## Point defects in crystals that contain phosphorus: change in volume per atom and density of states near the Fermi level

The table collects PBEsol results from VASP 6.6.1 for the change in volume per atom and density of states near the Fermi level of 8 point defects in crystals that contain phosphorus.

| crystal | crystal structure | defect | change in volume (%) | DOS within 0.4 eV of the Fermi level (states/eV per atom) |
|---|---|---|---|---|
| Ga3PN2 | P6_3mc | 8.33% C | −0.101 | 0.07 |
| AlB3Sb2P2 | Cmm2 | Ge-doped, cell of 32 atoms | 3.133 | 0.13 |
| SnP | rock salt | Zn-doped, cell of 32 atoms | −1.780 | 0.30 |
| Ga4SbAs2P | R3m | 12.5% Si | −0.639 | 0.09 |
| MgPd5P | P4/mmm | Li-doped, cell of 28 atoms | −0.610 | 0.38 |
| TaNbP2 | P-6m2 | Mo-doped, cell of 36 atoms | −0.462 | 0.22 |
| GaInSbP | R3m | 14.3% Cd | 0.068 | 0.14 |
| AlGaPN | Pmm2 | 25% O | −4.635 | 0.12 |

Ge-doped AlB3Sb2P2 has the largest change in volume per atom in the table (3.133 %), and AlGaPN with 25% O has the smallest change in volume per atom (−4.635 %). No consistent trend links the density of states near the Fermi level to the change in volume per atom among the crystals listed.